Using VASP with SCAN, the density of states near the Fermi level, mean nearest-neighbour distance and Fermi velocity were calculated for 16 crystals that contain cadmium. The table below shows what came out. The mean atomic mass in the table comes from the formula of each crystal, not from the calculations.

```
crystal	structure	DOS within 0.2 eV of the Fermi level (states/eV per atom)	mean nearest-neighbour distance (Å)	mean atomic mass (u)	mean Fermi velocity (×10⁵ m/s)
Mg2CdAu	Heusler	0.26	2.862	89.5	13.511
LiCd2Pt	Heusler	0.30	2.792	106.7	10.776
Mg2CdCu	Heusler	0.26	2.828	56.1	12.831
Hf2CdAg	P4mm	0.33	2.944	144.3	5.785
BaCd	CsCl type	0.72	3.645	124.9	6.342
CdH2	fluorite	0.27	2.186	38.1	4.679
Mg2CdAg	Heusler	0.25	2.896	67.2	13.392
ZnCdAsCl	P-6m2	0.21	2.643	72.0	4.120
Li2CdSi	P-6m2	0.45	2.460	38.6	8.324
Li3Cd	Fm-3m	0.43	2.847	33.3	8.116
MgCdAuSn	F-43m	0.44	2.983	113.1	10.435
Li2CdPb	P-6m2	0.45	2.695	83.4	9.080
CdTe	rock salt	0.44	3.031	120.0	5.440
Li2CdGe	P-6m2	0.45	2.496	49.7	8.463
SrCd	CsCl type	0.69	3.474	100.0	6.287
Li2CdSn	P-6m2	0.45	2.645	61.2	9.277
```

It is natural to ask whether the density of states near the Fermi level and the mean nearest-neighbour distance are linked. For the crystals in this table, there is no clear sign that they are. Among these crystals, the density of states near the Fermi level is highest for BaCd, where it reaches 0.72 states/eV per atom. It is lowest for ZnCdAsCl, at 0.21 states/eV per atom.